Computed net spin moments per atom, crystals of space group P3m1

The net spin moments per atom shown here were calculated for 11 crystals of space group P3m1 with Quantum ESPRESSO 7.5 at the r2SCAN level. The geometries come from a prior relaxation with PBEsol. The mean atomic mass needs no calculation, since it follows from each formula.

| crystal | net moment per atom (μB) | mean atomic mass (u) |
|---|---|---|
| CoRu | 0.855 | 80.0 |
| MnHgS2 | 1.250 | 79.9 |
| Co7Rh3 | 1.504 | 72.1 |
| CoNi2Cu2Rh | 0.630 | 67.7 |
| TaNbCrN3 | 0.386 | 61.3 |
| CoNiCu | 0.819 | 60.4 |
| ZnCd2CuO4 | 0.121 | 52.2 |
| VFeC | 0.707 | 39.6 |
| TiVCN | 0.358 | 31.2 |
| MnSiN2 | 0.000 | 27.8 |
| VSiC2 | 0.248 | 25.8 |

For most crystals, the higher the mean atomic mass, the larger the net spin moment per atom. CoRu and Co7Rh3 go against this. CoRu has the higher mean atomic mass (80.0 u against 72.1 u), yet its net spin moment per atom, 0.855 μB, is smaller than that of Co7Rh3, 1.504 μB. CoNi2Cu2Rh and CoNiCu also run against the trend. The mean atomic mass of CoNi2Cu2Rh is higher (67.7 u against 60.4 u), but the net spin moment per atom of CoNi2Cu2Rh, 0.630 μB, is smaller than the 0.819 μB found for CoNiCu. Co7Rh3 has the largest net spin moment per atom in the table (1.504 μB), and MnSiN2 has the smallest net spin moment per atom (0.000 μB). Averaged over the 3 crystals that contain nitrogen, the net spin moment per atom is 0.248 μB. For the remaining crystals it is 0.767 μB.